Results for the mean nearest-neighbour distance, band gap and density of crystals that contain gallium

We calculated the mean nearest-neighbour distance, band gap and density of 15 crystals that contain gallium with RPBE, using Quantum ESPRESSO 7.5, and collected the results in the table below. The mean atomic mass was not a result of the calculations but followed from the chemical formula.

| crystal | structure | mean nearest-neighbour distance (Å) | band gap (eV) | mean atomic mass (u) | density (g/cm³) |
|---|---|---|---|---|---|
| GaInN2 | P3m1 | 2.03 | 0.247 | 53.14 | 6.24 |
| GaP | zinc blende | 2.40 | 1.540 | 50.35 | 3.93 |
| Ga2CdO4 | spinel | 2.07 | 1.619 | 45.12 | 6.13 |
| GaInN2 | P-4m2 | 2.05 | 0.205 | 53.14 | 6.27 |
| GaIr | CsCl type | 2.66 | 0.000 | 130.97 | 15.00 |
| GaRu | CsCl type | 2.64 | 0.000 | 85.40 | 10.03 |
| AlGaInN3 | P3m1 | 1.97 | 0.734 | 42.26 | 5.42 |
| Mn3GaN | Pm-3m | 2.06 | 0.000 | 49.71 | 7.52 |
| Al2Ga3InN6 | P31m | 1.96 | 1.942 | 38.50 | 5.25 |
| GaCd3N | Pm-3m | 2.53 | 0.000 | 84.19 | 6.82 |
| GaN | wurtzite | 1.98 | 1.705 | 41.87 | 5.79 |
| GaAlN2 | P3m1 | 1.93 | 2.677 | 31.18 | 4.55 |
| AlGaInSb3 | P3m1 | 2.74 | 0.000 | 96.13 | 4.83 |
| GaAlN2 | P-4m2 | 1.93 | 2.652 | 31.18 | 4.56 |
| Al2GaInN4 | P-42m | 1.97 | 1.748 | 36.82 | 4.96 |

A larger mean nearest-neighbour distance was, as a rule, accompanied by a higher mean atomic mass. Against this tendency, the mean nearest-neighbour distance of Ga2CdO4 (2.07 Å) exceeded that of GaInN2 (P3m1) (2.03 Å), while the mean atomic mass of Ga2CdO4, at 45.12 u, was lower than that of GaInN2 (P3m1), at 53.14 u.